This table holds calculated substitution energy, density of states near the Fermi level and distance to the site's neighbours for 8 point defects in crystals that contain tungsten. The calculations used r2SCAN+rVV10 as implemented in the unnamed plane-wave code.

| crystal | crystal structure | defect | substitution energy (eV) | DOS within 0.4 eV of the Fermi level (states/eV per atom) | mean distance to neighbours (Å) |
|---|---|---|---|---|---|
| WB2 | P6_3/mmc | V-doped, cell of 48 atoms | -1.4 | 0.254 | 2.3003 |
| TaWO4 | P-42_1m | N-doped, cell of 24 atoms | 3.0 | 0.336 | 2.0025 |
| W2C | P-31m | Mo-doped, cell of 27 atoms | -0.2 | 0.527 | 2.1112 |
| Nb4WMo3 | P4/mmm | Mn-doped, cell of 32 atoms | 0.5 | 0.657 | 2.7429 |
| WN | WC type | Se-doped, cell of 36 atoms | 4.4 | 0.478 | 2.4160 |
| W2N3 | P6_3/mmc | O-doped, cell of 40 atoms | -3.2 | 0.328 | 2.0573 |
| Ir3W | P6_3/mmc | Ru-doped, cell of 24 atoms | -0.1 | 0.498 | 2.7155 |
| Nb2W | P-3m1 | V-doped, +1% biaxial strain in the (0001) plane, cell of 27 atoms | 0.4 | 0.913 | 2.8071 |

Of all entries, V-doped Nb2W shows the highest density of states near the Fermi level (0.913 states/eV per atom) and V-doped WB2 the lowest density of states near the Fermi level (0.254 states/eV per atom). Where the distance to the site's neighbours is larger, the density of states near the Fermi level is usually higher too. Compare V-doped WB2 and N-doped TaWO4: distance to the site's neighbours 2.3003 Å against 2.0025 Å, density of states near the Fermi level 0.254 states/eV per atom against 0.336 states/eV per atom. Despite the larger distance to the site's neighbours, V-doped WB2 has the lower density of states near the Fermi level.

All defects are taken as neutral, with energies for atoms exchanged with the pure elements.